The table below lists the change in volume per atom and distance to the site's neighbours of 11 point defects in crystals that contain cadmium. All values were calculated with PBEsol in the unnamed plane-wave code.

```
crystal      crystal structure                      defect  change in volume (%)  mean distance to neighbours (Å)
MgCd3Te4                   R3m                      25% As                 -5.63                            2.641
SrCd2AsP                  P4mm  Ga-doped, cell of 30 atoms                 -0.53                            2.865
Zn3Cd2Te2S3                R3m  Sb-doped, cell of 40 atoms                 -0.25                            2.609
Cd8Se3S5                  P3m1                    12.5% Al                 -0.99                            2.490
Cd5HgS6                   P3m1  Sb-doped, cell of 36 atoms                  1.75                            2.729
Cd5SeS4                    R3m  Cl-doped, cell of 30 atoms                  2.07                            2.754
Cd3Hg2SeS4               I-4m2  Zn-doped, cell of 30 atoms                 -1.64                            2.344
In2CdO4                 spinel                      25% Mg                 -3.61                            2.118
Cd2H2BrClO2               P3m1                       25% S                 -0.69                            2.730
MgCdSi2As4                 I-4  Te-doped, cell of 40 atoms                  1.95                            2.737
CdSnSb2                    R3m  Ga-doped, cell of 28 atoms                 -1.60                            2.712
```

It can be seen that distance to the site's neighbours and change in volume per atom mostly rise together: the crystals with a larger distance to the site's neighbours usually have a larger change in volume per atom. The trend does not hold everywhere. Compared with Cd8Se3S5 with 12.5% Al, MgCd3Te4 with 25% As has a larger distance to the site's neighbours (2.641 Å against 2.490 Å), but its change in volume per atom is smaller (-5.63 % against -0.99 %). Clearly different values of change in volume per atom are obtained for Te-doped MgCdSi2As4 (1.95 %) and Ga-doped CdSnSb2 (-1.60 %), even though their distance to the site's neighbours is nearly the same (2.737 Å and 2.712 Å). For Cl-doped Cd5SeS4, the change in volume per atom is largest in the table, at 2.07 %. For MgCd3Te4 with 25% As, it is smallest, at -5.63 %.